For 12 point defects in crystals that contain phosphorus, we calculated the change in volume per atom and distance to the site's neighbours with PBE as implemented in VASP 6.6.1.

| crystal | crystal structure | defect | change in volume (%) | mean distance to neighbours (Å) |
|---|---|---|---|---|
| LiHgP | R3m | Cu-doped, +3% biaxial strain in the (111) plane, cell of 24 atoms | -2.07 | 2.509 |
| Ga2SbP | P3m1 | S-doped, cell of 36 atoms | -1.28 | 2.516 |
| CaCdPCl | Pmm2 | 12.5% S | -0.69 | 2.654 |
| La2PN | R-3m | Ca-doped, cell of 28 atoms | -0.25 | 2.933 |
| Nb6AsP5 | C2 | 8.33% Ti | -0.19 | 2.541 |
| AlP | zinc blende | As-doped, cell of 54 atoms | 0.44 | 2.448 |
| AlIn3As2P2 | R3m | 25% Ge | 0.63 | 2.594 |
| In4SbP3 | P-43m | Ge-doped, cell of 32 atoms | 0.70 | 2.655 |
| Ga4AsP3 | R-3m | Se-doped, cell of 32 atoms | 0.80 | 2.549 |
| In6PN5 | Cm | Pb-doped, cell of 36 atoms | 1.17 | 2.377 |
| BaCuP | P6_3/mmc | 25% Zn | 1.57 | 2.428 |
| GaInAsP | Cm | 25% Te | 5.60 | 2.791 |

Across the table, the distance to the site's neighbours spans from 2.377 Å for Pb-doped In6PN5 up to 2.933 Å for Ca-doped La2PN. The change in volume per atom does not follow the distance to the site's neighbours in any clear way here.